For 12 crystals that contain aluminium, the table lists minimum direct gaps. These are calculated values, obtained with r2SCAN in the unnamed code. The structures had already been relaxed with PBE before any of these calculations. The mean atomic mass follows from the formula alone and needs no calculation of this kind.

```
crystal	structure	minimum direct gap (eV)	mean atomic mass (u)
TaAlO4	Cmc2_1	3.8	45
ScAlIn2N4	Cm	1.5	45
AlGa3O6	R3	3.9	33
Al2Ga2SbAs3	R3m	0.2	67
Al2O3	Pbcn	6.2	20
Al3Ga2CuO8	P1	0.8	29
AlGa2N3	P6_3mc	2.8	35
Zn2Al3InO8	Cm	2.6	32
LaTa2AlS8	Cm	1.3	65
AlIn2Sb3	P3m1	0.3	104
Al3GaO6	R3	5.4	25
AlBAs2	R3m	0.7	47
```

In most cases a higher mean atomic mass goes with a smaller minimum direct gap, although there are exceptions. There are exceptions, such as TaAlO4 compared with Al3Ga2CuO8. The mean atomic mass is higher for TaAlO4, at 45 u rather than 29 u, and yet the minimum direct gap is larger, at 3.8 eV rather than 0.8 eV. Of all the crystals here, Al2O3 has the largest minimum direct gap (6.2 eV) and Al2Ga2SbAs3 the smallest (0.2 eV). Averaged over the 6 crystals that contain oxygen, the minimum direct gap is 3.8 eV. For the others it is 1.1 eV.